## Computed electron affinity and minimum direct gap of films with (10-10) faces

Each row is one of 9 films with (10-10) faces. The columns hold the electron affinity and minimum direct gap. We calculated them in GPAW with HSE06@PBE. Before these calculations, the structures had been relaxed with PBEsol.

```
crystal          crystal structure                   film  electron affinity (eV)  minimum direct gap (eV)
NaLi2H3(10-10)               P-3m1                  7.9 Å                    1.23                     3.62
MgO(10-10)                P6_3/mmc                 18.1 Å                    1.83                     4.70
Sr2MgH5I(10-10)                  –  9 Å, I at the surface                    2.71                     3.02
ZnSe(10-10)               wurtzite                  3.4 Å                    3.10                     3.30
Zn2CdSe3(10-10)             P6_3mc                  3.5 Å                    3.30                     2.85
GaSb(10-10)               wurtzite                  7.5 Å                    3.73                     1.22
PbSnS2(10-10)                 R-3m                  8.3 Å                    3.92                     0.92
AlInO3(10-10)             P6_3/mmc                  5.6 Å                    4.11                     3.18
Ga5InN6(10-10)                P31m                  4.9 Å                    4.28                     2.34
```

The minimum direct gap and the electron affinity mostly move in opposite directions here. Where the minimum direct gap is larger, the electron affinity is usually smaller. AlInO3(10-10) and Zn2CdSe3(10-10) break the pattern. AlInO3(10-10) has the larger minimum direct gap, at 3.18 eV against 2.85 eV. Its electron affinity, 4.11 eV, is larger than the 3.30 eV of Zn2CdSe3(10-10). The largest minimum direct gap belongs to MgO(10-10) (4.70 eV). The smallest minimum direct gap belongs to PbSnS2(10-10) (0.92 eV).